## Effective electron mass and density of crystals of space group Pm-3m

This entry collects 9 crystals of space group Pm-3m. For each one I list the effective electron mass and density, calculated in GPAW at the PBE level.

| crystal | electron mass (mₑ) | density (g/cm³) |
|---|---|---|
| RbNa3F4 | 0.55 | 2.860 |
| Li8TeO3 | 0.53 | 2.663 |
| CsK3Cl4 | 0.46 | 2.272 |
| Li3AgCl4 | 0.34 | 2.932 |
| Na4I3Cl | 0.31 | 3.266 |
| Mg3CdO4 | 0.25 | 4.742 |
| Na3AuO | 0.25 | 4.758 |
| BaPb3Te4 | 0.14 | 6.983 |
| CaPb3Se4 | 0.12 | 6.955 |

Where the density is higher, the effective electron mass is usually smaller. The rule is not strict. I note RbNa3F4 as an exception. Against CsK3Cl4, it has the higher density (2.860 g/cm³ against 2.272 g/cm³), while its effective electron mass is larger (0.55 mₑ against 0.46 mₑ).

The density runs from 2.272 g/cm³ for CsK3Cl4 up to 6.983 g/cm³ for BaPb3Te4. The 3 crystals that contain chlorine have a mean density of 2.823 g/cm³, the others one of 4.827 g/cm³.